**Crystals of space group Pmm2: effective electron mass, mean nearest-neighbour distance and minimum direct gap**

Listed below are 9 crystals of space group Pmm2. For each, the effective electron mass, mean nearest-neighbour distance and minimum direct gap were calculated with PBE, using VASP.

| crystal | electron mass (mₑ) | mean nearest-neighbour distance (Å) | minimum direct gap (eV) |
|---|---|---|---|
| SrCaZr2O6 | 0.7 | 2.1404 | 3.637 |
| KLaZr2O6 | 0.8 | 2.1929 | 3.566 |
| Ca2ZrSnO6 | 0.4 | 2.1065 | 2.884 |
| Cs2Pb2I3F3 | 3.4 | 2.8371 | 2.621 |
| MgZn3Se4 | 0.1 | 2.4982 | 1.427 |
| MgZn3Te4 | 0.1 | 2.6949 | 1.280 |
| Zn3CdTe3S | 0.1 | 2.5694 | 0.551 |
| Mg2Hg2Te3Se | 0.1 | 2.7485 | 0.432 |
| Zn5CdO6 | 0.1 | 2.0198 | 0.357 |

These data show no clear dependence of the mean nearest-neighbour distance on the minimum direct gap. The largest value of the mean nearest-neighbour distance is 2.8371 Å, for Cs2Pb2I3F3. The smallest is 2.0198 Å, for Zn5CdO6.